### Crystals of two elements: Young's modulus, volume per atom and bulk modulus

For 8 crystals of two elements I calculated the Young's modulus, volume per atom and bulk modulus with PBEsol, running the calculations in VASP. The table lists the results. The mean atomic mass follows from the chemical formula alone, so it is not a computed result.

| crystal | structure | Young's modulus (GPa) | volume per atom (Å³) | bulk modulus (GPa) | mean atomic mass (u) |
|---|---|---|---|---|---|
| Sr3Ca | Cu3Au type | 17.21 | 48.928 | 13.5 | 76 |
| SnS | Pnma | 60.86 | 23.414 | 38.5 | 75 |
| MgCl2 | Pnnm | 56.13 | 21.268 | 37.3 | 32 |
| Si3Ge | Cmcm | 145.28 | 20.641 | 87.4 | 39 |
| ZnIn | C2/m | 48.49 | 20.091 | 55.2 | 90 |
| TaW | Fd-3m | 234.53 | 16.506 | 265.5 | 182 |
| NbS | I4_1md | 268.59 | 15.130 | 200.5 | 62 |
| ZrV3 | Fm-3m | 73.14 | 14.989 | 155.7 | 61 |

As a rule, the bulk modulus is higher where the Young's modulus is higher, though not in every case. Compare SnS with ZnIn. With 60.86 GPa against 48.49 GPa, SnS has a higher Young's modulus, yet its bulk modulus of 38.5 GPa is lower than the 55.2 GPa of ZnIn.